# Table of ionisation energy and surface energy for films that contain sulfur

The table below lists ionisation energy and surface energy for 16 films that contain sulfur. These are calculated values, obtained with PBE using VASP.

```
crystal,crystal structure,film,ionisation energy (eV),surface energy (J/m²)
BaSeS(010),Cc,9.9 Å,4.4,0.50
Sn2Pb3Se3S2(11-20),R-3m,8.6 Å,4.6,0.19
Pb3TeSeS(11-20),P3m1,4.4 Å,4.8,0.17
Ca3Se2S(11-20),P-6m2,8.2 Å,4.9,0.68
CsRbGa2S4(100),C2,14.1 Å,5.0,0.15
CdPbSeS(10-10),P6_3mc,3.6 Å,5.1,0.22
Ca2Zn2SeS3(11-20),P3m1,8.3 Å,5.2,0.29
Cd5Te2S3(100),I-4m2,4.4 Å,5.2,0.21
Hg5Te2Se2S(11-20),R3m,4.5 Å,5.3,0.06
PtS(101),P4_2/mmc,9.2 Å,5.5,0.77
GaAuTeS(11-20),R3m,4.3 Å,5.5,0.03
TaAgS3(110),Cmcm,13.2 Å,5.6,0.75
CuBiSCl2(100),Cmcm,6.0 Å,5.9,0.24
Zn3HgS4(010),Cm,5.9 Å,6.1,0.30
LiGaS2(11-20),R3m,7.2 Å,6.4,-0.01
AlGaS3(001),C2/m,13.8 Å,6.5,0.57
```

Of all the entries, PtS(101) comes out with the highest surface energy (0.77 J/m²) and LiGaS2(11-20) with the lowest (-0.01 J/m²). Comparing the ionisation energy with the surface energy across the table, no obvious trend shows up. If you take only the 4 crystals that contain tellurium, their mean surface energy is 0.12 J/m². For the others it is 0.39 J/m².